Mean nearest-neighbour distance, density of states near the Fermi level, surface energy and work function of films with (010) faces that contain molybdenum

Below are mean nearest-neighbour distance, density of states near the Fermi level, surface energy and work function of 9 films with (010) faces that contain molybdenum, calculated with PBE using CP2K.

| crystal | crystal structure | film | mean nearest-neighbour distance (Å) | DOS within 0.2 eV of the Fermi level (states/eV per atom) | surface energy (J/m²) | work function (eV) |
|---|---|---|---|---|---|---|
| CoMo2S4(010) | C2/m | 8.0 Å | 2.2836 | 0.634 | 0.9 | 4.867 |
| WMoO4(010) | Cmmm | 7.0 Å | 1.9450 | 0.414 | 1.1 | 5.551 |
| MoSiGe(010) | Cmmm | 8.1 Å | 2.5640 | 0.435 | 1.6 | 4.520 |
| WMoSi2Ge2(010) | Amm2 | 4.6 Å | 2.5456 | 0.678 | 1.8 | 4.609 |
| TiMo(010) | Cmmm | 11.7 Å | 2.6831 | 1.215 | 2.2 | 4.475 |
| W3Mo2Si10(010) | Fmmm | 7.9 Å | 2.5511 | 0.547 | 2.4 | 4.545 |
| NbMo5(010) | Cmmm | 6.7 Å | 2.7044 | 0.979 | 2.8 | 4.372 |
| WMo2(010) | Fmmm | 11.2 Å | 2.6824 | 0.776 | 2.9 | 4.594 |
| WMo(010) | Cmmm | 6.7 Å | 2.6874 | 0.909 | 3.1 | 4.801 |

On the whole, mean nearest-neighbour distance follows surface energy: where the surface energy is higher, the mean nearest-neighbour distance tends to be larger. The trend does not hold for WMoO4(010) and CoMo2S4(010). Although the surface energy of WMoO4(010) is higher (1.1 J/m² versus 0.9 J/m²), its mean nearest-neighbour distance is smaller (1.9450 Å versus 2.2836 Å). At the top of the range in surface energy stands WMo(010) with 3.1 J/m². At the bottom stands CoMo2S4(010) with 0.9 J/m².